**Calculated distance to the site's neighbours and change in volume per atom of point defects in crystals that contain tungsten**

Here you find 10 point defects in crystals that contain tungsten with their distance to the site's neighbours and change in volume per atom, all calculated with PET-MAD-S 1.6+D3(BJ) using UPET 0.3.1.

| crystal | crystal structure | defect | mean distance to neighbours (Å) | change in volume (%) |
|---|---|---|---|---|
| WSe2 | P6_3/mmc | C-doped, cell of 24 atoms | 2.0053 | −0.8 |
| WMoS4 | P-6m2 | V-doped, cell of 24 atoms | 2.3653 | −0.5 |
| WMoSe3S | Pmn2_1 | 16.7% P | 2.4302 | −2.4 |
| WMoSe2S2 | Pm | 25% Cl | 2.5053 | −2.1 |
| WTeS | R3m | Cl-doped, cell of 36 atoms | 2.5191 | 0.5 |
| WTeSe | P6_3mc | Cl-doped, cell of 24 atoms | 2.5235 | −0.4 |
| W4TeSe6S | P3m1 | Br-doped, cell of 48 atoms | 2.5631 | −0.5 |
| WMo3S8 | Pmm2 | Br-doped, cell of 24 atoms | 2.5938 | 0.8 |
| WS2 | P6_3/mmc | 25% As | 2.5958 | 4.8 |
| WMoTeS3 | P3m1 | Bi-doped, cell of 24 atoms | 2.8683 | 0.7 |

Crystals with a larger change in volume per atom mostly have a larger distance to the site's neighbours as well. Among the exceptions I count C-doped WSe2 and WMoSe3S with 16.7% P. Here the crystal with the larger change in volume per atom, C-doped WSe2 (−0.8 % against −2.4 %), has the smaller distance to the site's neighbours (2.0053 Å against 2.4302 Å). Another pair that breaks the pattern is V-doped WMoS4 and WMoSe2S2 with 25% Cl. Of the two, V-doped WMoS4 has the larger change in volume per atom (−0.5 % against −2.1 %), but its distance to the site's neighbours of 2.3653 Å is smaller than the 2.5053 Å found for WMoSe2S2 with 25% Cl. Among the 4 crystals that contain tellurium, the distance to the site's neighbours averages 2.6185 Å. The remaining crystals average 2.4160 Å.